Results for crystals that contain tantalum: shear modulus, bulk modulus and density

In UPET, we ran PET-MAD-S 1.6 calculations on 11 crystals that contain tantalum. The table holds the resulting shear modulus, bulk modulus and density.

```
crystal	shear modulus (GPa)	bulk modulus (GPa)	density (g/cm³)
Ta3WC2 (P-3m1)	128.0	265.5	15.462
Ta4WMoC2N4 (Cm)	147.8	286.8	13.190
Ta2Mo5 (I4/mmm)	95.5	178.4	12.240
TaPtSi2 (Pmn2_1)	42.7	161.6	11.325
TaNbC2 (Fd-3m)	129.9	230.1	11.024
TiTa2NbC4 (C2/m)	165.7	245.3	10.482
Ta3Nb3Al2 (Pmm2)	59.8	149.1	10.408
TiTaGe2 (P4mm)	55.6	128.0	9.354
TaNbSi2 (P4/mmm)	57.1	152.1	8.200
Ta2VSi6 (C222)	138.6	169.3	7.849
TaSi3Ge3C (Cm)	25.4	94.5	5.445
```

The density ranges from 5.445 g/cm³ for TaSi3Ge3C to 15.462 g/cm³ for Ta3WC2. Crystals with a higher density tend to have a higher bulk modulus as well. Ta3Nb3Al2 and Ta2VSi6 go against this tendency. The density is 10.408 g/cm³ for Ta3Nb3Al2 and 7.849 g/cm³ for Ta2VSi6, so it is higher for Ta3Nb3Al2, but the bulk modulus of Ta3Nb3Al2 is lower: 149.1 GPa compared with 169.3 GPa. Among the crystals in the table, 4 contain silicon. Their mean density is 8.205 g/cm³, compared with 11.737 g/cm³ for all others.